### Computed mean nearest-neighbour distance and density, crystals of space group I4mm that contain carbon

The table lists the mean nearest-neighbour distance and density of 6 crystals of space group I4mm that contain carbon, calculated with SevenNet-0 in SevenNet 0.13.0. No calculation is needed for the mean atomic mass, which follows from the formula.

```
crystal   mean nearest-neighbour distance (Å)  density (g/cm³)  mean atomic mass (u)
TiTaVC3                                2.1208              8.6                 52.63
LaBC                                   1.8289              5.0                 53.91
TiTaNbC3                               2.1855              9.0                 59.63
Nb3RuCN2                               2.1560              8.2                 59.97
Zr2HfCN2                               2.2924              9.0                 66.83
ZrHf2CN2                               2.2740             11.1                 81.37
```

Most crystals with a higher density also show a larger mean nearest-neighbour distance. Compare TiTaVC3 and Nb3RuCN2. The density is 8.6 g/cm³ for TiTaVC3 and 8.2 g/cm³ for Nb3RuCN2, and the mean nearest-neighbour distance is 2.1208 Å for TiTaVC3 and 2.1560 Å for Nb3RuCN2. The crystal with the higher density thus has the smaller mean nearest-neighbour distance, against the tendency. The mean nearest-neighbour distance is largest for Zr2HfCN2, at 2.2924 Å, and smallest for LaBC, at 1.8289 Å.